Below are volume per atom and density for 7 crystals of space group I4/mmm. The values come from PBE calculations run in the unnamed code. Compared with measurement, PBE mostly gives slightly larger volumes and thus slightly lower densities.

\begin{tabular}{lrr}
\hline
crystal & volume per atom (Å³) & density (g/cm³) \\
\hline
ScSi2O3 & 12.1 & 3.42 \\
SnH & 15.6 & 6.38 \\
Al4Ni & 15.9 & 3.47 \\
Hf2NbF & 19.8 & 9.83 \\
Na3TlCl4 & 27.0 & 3.20 \\
In & 27.4 & 6.96 \\
CsZn3 & 32.1 & 4.25 \\
\hline
\end{tabular}

No clear link between volume per atom and density appears here. Mean atomic mass in u, divided by volume per atom in Å³, then multiplied by 1.6605, gives the density in g/cm³. Compare SnH (volume per atom 15.6 Å³, density 6.38 g/cm³) with Al4Ni (volume per atom 15.9 Å³, density 3.47 g/cm³). Close in the first, clearly apart in the second.